The table lists the density and mean nearest-neighbour distance of 11 crystals of space group R-3m that contain sulfur. All values were calculated with PET-OMat-S in UPET.

| crystal | density (g/cm³) | mean nearest-neighbour distance (Å) |
|---|---|---|
| Pb4SeS3 | 7.50 | 3.019 |
| Ni3Sn2S2 | 6.81 | 2.343 |
| Ni3Bi3S8 | 5.94 | 2.356 |
| Sn2TeS | 5.75 | 3.012 |
| ZrHfS4 | 5.70 | 2.562 |
| YTlS2 | 5.60 | 2.886 |
| Ba2SeS | 4.51 | 3.268 |
| Zr3PtS8 | 4.43 | 2.496 |
| Sr4Se3S | 4.23 | 3.113 |
| Ca2SeS | 3.19 | 2.903 |
| NaTiS2 | 3.03 | 2.582 |

For these crystals, the density cannot be told from the mean nearest-neighbour distance. No clear relation is found. The mean nearest-neighbour distance is almost equal for YTlS2 (2.886 Å) and Ca2SeS (2.903 Å). The density, however, is 5.60 g/cm³ for YTlS2 and 3.19 g/cm³ for Ca2SeS.